# Data on minimum direct gaps for crystals of space group R3m

The table lists minimum direct gaps for 7 crystals of space group R3m, calculated with TPSS in VASP. Lattice parameters and atomic positions come from an earlier relaxation with LDA. Mean atomic mass: obtained from the formula, not computed.

```json
[
  {"crystal": "ScZnAlO4", "mean atomic mass (u)": 28.76, "minimum direct gap (eV)": 3.40},
  {"crystal": "ZnAlInO4", "mean atomic mass (u)": 38.74, "minimum direct gap (eV)": 2.01},
  {"crystal": "InGaZnO4", "mean atomic mass (u)": 44.85, "minimum direct gap (eV)": 1.41},
  {"crystal": "Sc2GaIn2N5", "mean atomic mass (u)": 45.93, "minimum direct gap (eV)": 2.01},
  {"crystal": "Si3Ge5", "mean atomic mass (u)": 55.93, "minimum direct gap (eV)": 0.71},
  {"crystal": "MgPbS2", "mean atomic mass (u)": 73.91, "minimum direct gap (eV)": 1.79},
  {"crystal": "Pb2SeS", "mean atomic mass (u)": 131.36, "minimum direct gap (eV)": 0.20}
]
```

Crystals with a higher mean atomic mass tend to have a smaller minimum direct gap. Against the trend, Sc2GaIn2N5, although its mean atomic mass (45.93 u) is higher than that of InGaZnO4 (44.85 u), has a minimum direct gap of 2.01 eV, which is larger than the 1.41 eV of InGaZnO4.